**Lattice parameter b, mean nearest-neighbour distance and formation energy in crystals of space group Pm that contain antimony, calculated values**

LDA calculations in VASP supply the lattice parameter b, mean nearest-neighbour distance and formation energy for the 15 crystals of space group Pm that contain antimony of this table. The calculations do not establish that each of these crystals can be made, and some exist only on paper.

| crystal | b (Å) | mean nearest-neighbour distance (Å) | formation energy (eV/atom) |
|---|---|---|---|
| GaSb7As8 | 3.9975 | 2.68 | 0.00 |
| AlGa3In2Sb6 | 4.3945 | 2.66 | -0.09 |
| AlGaIn2Sb3As | 4.3572 | 2.61 | -0.12 |
| AlGa2SbN4 | 3.1546 | 1.93 | -0.54 |
| Al2In8SbAs3P6 | 4.1519 | 2.51 | -0.22 |
| AlGaIn2SbAs3 | 4.1775 | 2.52 | -0.21 |
| AlGa2In3Sb6 | 4.4419 | 2.68 | -0.09 |
| AlGa5Sb6 | 4.3062 | 2.62 | -0.12 |
| Al2In2SbAs3 | 4.1874 | 2.52 | -0.26 |
| Al2Ga2In4Sb5As3 | 4.3212 | 2.59 | -0.13 |
| InSb3Te5Se | 4.2050 | 2.94 | -0.18 |
| ScSb3Te5Se | 4.1441 | 2.87 | -0.43 |
| In4SbAs2P | 4.3035 | 2.60 | -0.16 |
| MnCdSb2S2 | 3.6091 | 2.42 | -0.25 |
| CdCoSb2S2 | 3.7204 | 2.39 | -0.31 |

At 4.4419 Å, the lattice parameter b of AlGa2In3Sb6 is the largest in the table. That of AlGa2SbN4, at 3.1546 Å, is the smallest. As a rule, the lattice parameter b is larger where the formation energy is higher, with some exceptions. Compared with In4SbAs2P, GaSb7As8 has the higher formation energy (0.00 eV/atom against -0.16 eV/atom) and still the smaller lattice parameter b (3.9975 Å against 4.3035 Å). A further exception: MnCdSb2S2 has a higher formation energy than ScSb3Te5Se (-0.25 eV/atom against -0.43 eV/atom), while the lattice parameter b of MnCdSb2S2 (3.6091 Å) is smaller than that of ScSb3Te5Se (4.1441 Å).